## Values of formation energies in crystals of space group Fm-3m

For 8 crystals of space group Fm-3m, the formation energies were calculated with PBEsol in ABINIT and are given below. Mean atomic masses are taken from the chemical formula, not calculated.

```
crystal    formation energy (eV/atom)  mean atomic mass (u)
InPt7                         −0.1783                185.05
LiPt7                         −0.2490                171.56
GaIn3                          0.0568                103.55
Zr3V                           0.1809                 81.15
Cs2SnCl6                      −1.6099                 66.36
Sr2ZrPbO6                     −2.4956                 56.97
K2NbBiO6                      −1.8566                 47.61
Mg2ZrPbO6                     −1.7057                 44.30
```

Where the mean atomic mass is higher, the formation energy is usually higher too. InPt7 and Zr3V do not follow this: InPt7 has the higher mean atomic mass (185.05 u against 81.15 u), but its formation energy is lower (−0.1783 eV/atom against 0.1809 eV/atom). Of all entries, the formation energy is highest for Zr3V, at 0.1809 eV/atom, and lowest for Sr2ZrPbO6, at −2.4956 eV/atom. Crystals that contain oxygen, 3 in total, average −2.0193 eV/atom in formation energy. The remaining crystals average −0.3599 eV/atom.